Crystals that contain copper: formation energy, density, Fermi velocity and mean nearest-neighbour distance

Recorded below are the formation energy, density, Fermi velocity and mean nearest-neighbour distance of 15 crystals that contain copper. Every value was calculated with PBE using CP2K 2026.2.

```
crystal	structure	formation energy (eV/atom)	density (g/cm³)	mean Fermi velocity (×10⁵ m/s)	mean nearest-neighbour distance (Å)
TiTaCuRu	F-43m	-0.192	10.74	2.637	2.703
AlCuIrRu	P4mm	-0.170	11.83	2.663	2.564
NiCuRu	I4mm	0.167	9.93	2.765	2.553
CuIr	WC type	0.142	15.65	2.986	2.673
CuRu	WC type	0.325	10.28	3.563	2.645
CuRu	P4/mmm	0.382	10.32	3.565	2.578
CuInS2	C2/m	-0.350	5.48	3.744	2.533
TaCuW2	P4mm	0.162	16.29	3.757	2.710
AlCoCu2	P2/m	-0.139	7.35	3.835	2.480
Al2CuRh	P4mm	-0.494	6.49	4.813	2.541
TaCu	R-3m	0.269	12.90	5.259	2.801
AlNiCu2	P2/m	-0.243	7.19	5.304	2.525
CuW	R-3m	0.427	14.22	5.753	2.704
ZnNiCu2	P4/mmm	-0.118	8.61	6.261	2.554
AlCuPt2	I-4m2	-0.532	13.83	6.327	2.683
```

Of the crystals in the table, AlCuPt2 has the highest Fermi velocity, at 6.327 ×10⁵ m/s, and TiTaCuRu the lowest, at 2.637 ×10⁵ m/s. No clear relation between the Fermi velocity and the formation energy appears in this table. Averaged over the 5 crystals that contain ruthenium, the Fermi velocity is 3.039 ×10⁵ m/s, against 4.804 ×10⁵ m/s for the others. As a rule, PBE yields volumes slightly above the measured values, with densities slightly below them.